Calculated density of states near the Fermi level, lattice parameter c, mean nearest-neighbour distance and density of crystals with the hcp structure

We report the density of states near the Fermi level, lattice parameter c, mean nearest-neighbour distance and density of 6 crystals with the hcp structure, calculated at the RPBE level with GPAW.

| crystal | DOS within 0.2 eV of the Fermi level (states/eV per atom) | c (Å) | mean nearest-neighbour distance (Å) | density (g/cm³) |
|---|---|---|---|---|
| Nb | 1.434 | 5.25 | 2.883 | 8.2 |
| Pb | 0.598 | 6.03 | 3.555 | 10.4 |
| Mg | 0.438 | 5.20 | 3.203 | 1.7 |
| Be | 0.059 | 3.60 | 2.235 | 1.8 |
| Cd | 0.291 | 5.83 | 3.075 | 7.8 |
| Ru | 0.869 | 4.31 | 2.672 | 12.0 |

As a general tendency, the density is higher in crystals whose density of states near the Fermi level is higher. The trend does not hold for Nb and Pb. Although Nb has the higher density of states near the Fermi level (1.434 states/eV per atom versus 0.598 states/eV per atom), its density of 8.2 g/cm³ is lower than the 10.4 g/cm³ of Pb.